# Crystals that contain boron, calculated volume per atom and density of states near the Fermi level

In the table below, 7 crystals that contain boron are listed together with their volume per atom and density of states near the Fermi level, which were calculated with PBE+SOC using VASP. The values of the mean atomic mass follow directly from the chemical formula and are not calculated results.

\begin{tabular}{lrrr}
\hline
crystal & volume per atom (Å³) & mean atomic mass (u) & DOS within 0.2 eV of the Fermi level (states/eV per atom) \\
\hline
ScB2 (P6/mmm) & 10.068 & 22.2 & 0.31 \\
ZrB2 (P6/mmm) & 10.288 & 37.6 & 0.11 \\
LuB2 (P6/mmm) & 11.201 & 65.5 & 0.30 \\
TiB2 (P6/mmm) & 8.569 & 23.2 & 0.13 \\
YB2 (P6/mmm) & 12.082 & 36.8 & 0.33 \\
HfB (rock salt) & 14.110 & 94.7 & 0.56 \\
HfB2 (P6/mmm) & 9.945 & 66.7 & 0.10 \\
\hline
\end{tabular}

Crystals with a larger volume per atom mostly have a higher density of states near the Fermi level as well. ZrB2 and ScB2 run against this tendency. Although ZrB2 has the larger volume per atom (10.288 Å³, compared with 10.068 Å³ for ScB2), its density of states near the Fermi level of 0.11 states/eV per atom is lower than the 0.31 states/eV per atom of ScB2. A similar volume per atom does not imply a similar density of states near the Fermi level: ScB2 and HfB2, at 10.068 Å³ and 9.945 Å³, have a density of states near the Fermi level of 0.31 states/eV per atom and 0.10 states/eV per atom respectively.